The calculations covered 11 point defects in crystals that contain silicon. They were done in the unnamed code with PBEsol. The table records the change in volume per atom, distance to the site's neighbours and substitution energy for each.

| crystal | crystal structure | defect | change in volume (%) | mean distance to neighbours (Å) | substitution energy (eV) |
|---|---|---|---|---|---|
| SiC | P6_3mc | Fe-doped, cell of 48 atoms | 0.08 | 1.8874 | 3.5 |
| Si2GeC | R3m | B-doped, cell of 64 atoms | 0.58 | 2.0260 | -1.3 |
| ZrTi3Si8 | Amm2 | Sb-doped, cell of 36 atoms | 2.05 | 2.7003 | 1.4 |
| Si2Ge3Sn5 | R3m | Al-doped, cell of 30 atoms | -1.48 | 2.6225 | 0.1 |
| NiPdSi2 | Pmn2_1 | Fe-doped, cell of 32 atoms | -1.56 | 2.4844 | -0.2 |
| SrSiO3 | cubic perovskite | Ca-doped, cell of 40 atoms | -0.80 | 2.5492 | -0.3 |
| NbWSi3Ge | Pm | Ga-doped, cell of 24 atoms | 0.74 | 2.6994 | 0.7 |
| TiTaSi2Ge2 | C2 | Nb-doped, cell of 36 atoms | 0.05 | 2.8817 | -0.3 |
| BaSi2 | CdI2 type | Ta-doped, cell of 27 atoms | -2.13 | 2.7782 | 2.9 |
| HfSiO4 | I4_1/amd | Cu-doped, cell of 48 atoms | -0.39 | 2.2321 | 13.4 |
| Pt4Si3Ge | Pm | Al-doped, cell of 32 atoms | 0.18 | 2.6574 | -0.8 |

The substitution energy was highest for Cu-doped HfSiO4 (13.4 eV) and lowest for B-doped Si2GeC (-1.3 eV). We looked for a link between change in volume per atom and substitution energy. The table showed none that was clear. The mean substitution energy was -0.3 eV for the 5 crystals that contain germanium. It was 3.5 eV for all other crystals. Neutral defects were used. Each energy counted atoms as exchanged with the pure elements.